### Mean nearest-neighbour distance, formation energy and effective electron mass for a set of crystals that contain silicon

This table contains 13 crystals that contain silicon. Their mean nearest-neighbour distance, formation energy and effective electron mass were computed with r2SCAN in VASP.

\begin{tabular}{lrrr}
\hline
crystal & mean nearest-neighbour distance (Å) & formation energy (eV/atom) & electron mass (mₑ) \\
\hline
Si10GeSn (Cm) & 2.3724 & 0.07 & 0.3 \\
ZnSiO3 (R32) & 1.8328 & -2.29 & 0.3 \\
ZnSiAsP (P-4) & 2.3244 & -0.33 & 0.4 \\
Si2SnC3 (P6\_3mc) & 1.9164 & 0.16 & 0.6 \\
SiSe2 (P6\_222) & 2.2977 & -0.23 & 0.2 \\
Si5GeN8 (R-3m) & 1.8135 & -0.95 & 0.3 \\
SiGeO4 (P321) & 1.6593 & -2.39 & 0.6 \\
Si3SnO8 (P2) & 1.7778 & -2.53 & 0.4 \\
Si2GeSn3O12 (P2) & 1.7246 & -2.02 & 0.5 \\
SnSiO4 (P-3m1) & 1.7282 & -2.02 & 0.5 \\
ZrHfSi2O8 (Imm2) & 1.8030 & -3.18 & 1.3 \\
MgZnSi2O6 (Cm) & 1.7297 & -2.49 & 0.4 \\
Cu4SiGeS6 (P1) & 2.2002 & -0.49 & 0.2 \\
\hline
\end{tabular}

A larger mean nearest-neighbour distance is in general accompanied by a higher formation energy. An exception is formed by ZrHfSi2O8 and Si2GeSn3O12: ZrHfSi2O8 has the larger mean nearest-neighbour distance (1.8030 Å against 1.7246 Å), yet its formation energy is lower (-3.18 eV/atom against -2.02 eV/atom). A further exception is formed by ZnSiAsP and Si2SnC3: ZnSiAsP has the larger mean nearest-neighbour distance of the two (2.3244 Å against 1.9164 Å), yet its formation energy is lower than that of Si2SnC3 (-0.33 eV/atom against 0.16 eV/atom). Averaged over the 7 crystals that contain oxygen, the formation energy is -2.42 eV/atom, compared with -0.29 eV/atom for the rest of the table.